**Crystals that contain barium: calculated elastic constant C33, elastic constant C11 and volume per atom**

Listed below are 11 crystals that contain barium together with their elastic constant C33, elastic constant C11 and volume per atom. These values were obtained from calculations with MACE-MPA-0 performed in MACE.

| crystal | C33 (GPa) | C11 (GPa) | volume per atom (Å³) |
|---|---|---|---|
| BaSrBiSb5 (P4/mmm) | 53 | 55 | 31.1 |
| Ba2Hf2Te3Se3 (P-6m2) | 67 | 56 | 32.4 |
| BaLaZn2Ge2 (P-6m2) | 76 | 101 | 25.7 |
| Ba2ZnHgO4 (P4/mmm) | 88 | 103 | 19.4 |
| BaAl2P2 (P6_3/mmc) | 123 | 113 | 24.3 |
| BaCo2SbAsO8 (R3) | 55 | 129 | 14.9 |
| BaPt4Si4 (I4/m) | 293 | 199 | 18.9 |
| Ba2SrSn3O9 (P-3m1) | 241 | 246 | 14.4 |
| Ba2NbRuO6 (P4/mmm) | 220 | 256 | 14.0 |
| Ba3Zr2TiO9 (P-3m1) | 266 | 268 | 14.6 |
| Ba2HfRuO6 (P4/mmm) | 277 | 273 | 14.2 |

- On the whole, the elastic constant C11 decreased as the volume per atom increased, so that crystals with a larger volume per atom mostly had a lower elastic constant C11.
- An exception to this tendency was Ba2Hf2Te3Se3: its volume per atom was larger than that of BaSrBiSb5 (32.4 Å³ against 31.1 Å³), yet its elastic constant C11 was higher (56 GPa against 55 GPa).
- Among these crystals, Ba2NbRuO6 had the smallest volume per atom (14.0 Å³) and Ba2Hf2Te3Se3 the largest (32.4 Å³).
- Averaged over the 6 crystals that contain oxygen, the volume per atom was 15.2 Å³, compared with 26.5 Å³ for the remaining crystals.